Calculated formation energy and mean nearest-neighbour distance for crystals that contain titanium

For 13 crystals that contain titanium, the table gives the formation energy and mean nearest-neighbour distance as calculated in VASP at the r2SCAN level.

```
crystal,structure,formation energy (eV/atom),mean nearest-neighbour distance (Å)
TiVGe2,Pmmm,-0.283,2.58
TiNbRe2,C2/m,-0.311,2.70
TiW3Si8,Immm,-0.326,2.61
TiTa2NbSi4,Pmm2,-0.331,2.61
Ti3TaSi4,Pmmm,-0.448,2.60
Ti2SiGe,Immm,-0.492,2.61
ZrHfTi2Se8,C222,-1.238,2.57
Hf3Ti2WN6,C2/m,-1.639,2.17
ZrTiN2,P-6m2,-1.839,2.19
MgTiAl2O6,P4/mmm,-2.660,1.93
Ti4Pb2Cl2O9,C2/m,-2.696,2.05
TiMnO3,R3c,-2.831,1.92
SrTiAl2O6,P4/mmm,-2.939,1.96
```

Crystals with a higher formation energy mostly have a larger mean nearest-neighbour distance as well. The tendency does not hold for TiVGe2 and TiTa2NbSi4. Although TiVGe2 has a higher formation energy (-0.283 eV/atom against -0.331 eV/atom), its mean nearest-neighbour distance of 2.58 Å is smaller than the 2.61 Å of TiTa2NbSi4. TiNbRe2 has the largest mean nearest-neighbour distance in the table, 2.70 Å, and TiMnO3 has the smallest mean nearest-neighbour distance, 1.92 Å.